### Table of crystals that contain iridium with computed Sommerfeld coefficient, quasiparticle mass enhancement and maximum instantaneous d-shell moment

For 9 crystals that contain iridium, we calculated Sommerfeld coefficient, quasiparticle mass enhancement and maximum instantaneous d-shell moment with PBEsol+DMFT as implemented in w2dynamics, and the results are collected below. For the structures, we relied on a prior relaxation with PBEsol. The calculations assume a paramagnet at 600 K. The mean atomic mass column is not a result of the calculations but follows from the formula.

<table>
<tr><th>crystal</th><th>Sommerfeld coefficient γ (mJ/(K²·mol of atoms))</th><th>mass enhancement</th><th>max. instantaneous moment of a d shell (μB)</th><th>mean atomic mass (u)</th></tr>
<tr><td>TaAlCoIr (P4mm)</td><td>1.5</td><td>1.2</td><td>1.4</td><td>114.77</td></tr>
<tr><td>Co2NiIr (P4/mmm)</td><td>11.2</td><td>1.9</td><td>1.6</td><td>92.19</td></tr>
<tr><td>BaTiGaIr (F-43m)</td><td>0.4</td><td>1.2</td><td>1.7</td><td>111.78</td></tr>
<tr><td>TiIr (Pmma)</td><td>2.1</td><td>1.1</td><td>1.6</td><td>120.04</td></tr>
<tr><td>CoIr2Ru (Cm)</td><td>5.2</td><td>1.5</td><td>1.6</td><td>136.11</td></tr>
<tr><td>AlNiCuIr (Pmmm)</td><td>1.1</td><td>1.2</td><td>1.0</td><td>85.36</td></tr>
<tr><td>PtIrMo6 (Pm-3)</td><td>3.0</td><td>1.1</td><td>1.8</td><td>120.38</td></tr>
<tr><td>Ni3Ag4Ir (R3m)</td><td>6.2</td><td>2.4</td><td>1.0</td><td>99.97</td></tr>
<tr><td>FeIr7 (Fm-3m)</td><td>3.3</td><td>1.4</td><td>2.2</td><td>175.17</td></tr>
</table>

A mean quasiparticle mass enhancement of 1.8 holds for the 3 crystals that contain nickel, while the rest average 1.2. On the whole, the Sommerfeld coefficient follows the quasiparticle mass enhancement: a crystal with a larger quasiparticle mass enhancement usually has a larger Sommerfeld coefficient. The tendency does not hold for BaTiGaIr compared with TiIr. Although the quasiparticle mass enhancement of BaTiGaIr is larger, at 1.2 against 1.1, its Sommerfeld coefficient of 0.4 mJ/(K²·mol of atoms) is smaller than the 2.1 mJ/(K²·mol of atoms) of TiIr. A further counterexample: AlNiCuIr has a larger quasiparticle mass enhancement than PtIrMo6, 1.2 compared with 1.1, and still its Sommerfeld coefficient (1.1 mJ/(K²·mol of atoms)) is smaller than that of PtIrMo6 (3.0 mJ/(K²·mol of atoms)).